This table gives the shear modulus and mean nearest-neighbour distance of 16 crystals of space group R3. The figures were calculated, using SevenNet-l3i5+D3(BJ) within SevenNet 0.13.0.

| crystal | shear modulus (GPa) | mean nearest-neighbour distance (Å) |
|---|---|---|
| HfZn2PbO6 | 56.5 | 2.035 |
| AlGaBi2O6 | 68.3 | 2.006 |
| Zn2GeSnO6 | 82.6 | 1.955 |
| MgCdSn2O6 | 58.2 | 2.081 |
| Mg2TiSiO6 | 93.0 | 1.863 |
| Na2NbBiO6 | 54.7 | 2.071 |
| CdGeCl6 | 6.8 | 2.361 |
| ScIn3O6 | 62.4 | 2.115 |
| HfZn2SiO6 | 97.7 | 1.872 |
| Cu2GeSnO6 | 47.3 | 1.958 |
| HfZn2SnO6 | 71.0 | 2.014 |
| HfZn2GeO6 | 84.7 | 1.949 |
| ScAl2InO6 | 95.8 | 1.928 |
| Co4SiGe3 | 68.5 | 2.341 |
| LaScFeBiO6 | 60.1 | 2.104 |
| AlGaIn2S6 | 21.2 | 2.424 |

The highest shear modulus in the table belongs to HfZn2SiO6, at 97.7 GPa, and the lowest to CdGeCl6, at 6.8 GPa. There is a tendency, rather than a strict rule, for a larger mean nearest-neighbour distance to accompany a lower shear modulus. The trend does not hold for Co4SiGe3 and Cu2GeSnO6. Although the mean nearest-neighbour distance of Co4SiGe3 is larger (2.341 Å against 1.958 Å), its shear modulus of 68.5 GPa is higher than the 47.3 GPa of Cu2GeSnO6. Averaged over the 13 crystals that contain oxygen, the shear modulus is 71.7 GPa. For the remaining crystals it is 32.2 GPa. With mean nearest-neighbour distances of 2.361 Å and 2.341 Å, CdGeCl6 and Co4SiGe3 are close in this respect, yet the shear modulus is 6.8 GPa for the one and 68.5 GPa for the other. The series HfZn2SiO6 97.7 GPa, HfZn2GeO6 84.7 GPa, HfZn2SnO6 71.0 GPa, HfZn2PbO6 56.5 GPa replaces one element by the next one down its group, and the shear modulus drops each time.